## Calculated density of states near the Fermi level and formation energy for crystals that contain silicon

Listed below are 10 crystals that contain silicon. Their density of states near the Fermi level and formation energy were calculated in GPAW with r2SCAN.

| crystal | structure | DOS within 0.2 eV of the Fermi level (states/eV per atom) | formation energy (eV/atom) |
|---|---|---|---|
| Ti3MoSi2Ge2 | Pmm2 | 0.456 | −0.373 |
| Zr2NbSiC4 | P3m1 | 0.374 | −0.181 |
| ZrTiVSi6 | P2 | 0.327 | −0.438 |
| NbWSi2C4 | P3m1 | 0.324 | 0.047 |
| CoNiSi2 | Pmn2_1 | 0.292 | −0.447 |
| Ni3PtSi2Ge2 | Pm | 0.288 | −0.407 |
| Pt6Si2Ge | P-6 | 0.190 | −0.561 |
| ZrSi3Ge4 | Cm | 0.178 | 0.001 |
| Si3Ge3SnC | Pmm2 | 0.101 | 0.270 |
| BaMgSi | P4/nmm | 0.095 | −0.469 |

Here, knowing density of states near the Fermi level says little about formation energy.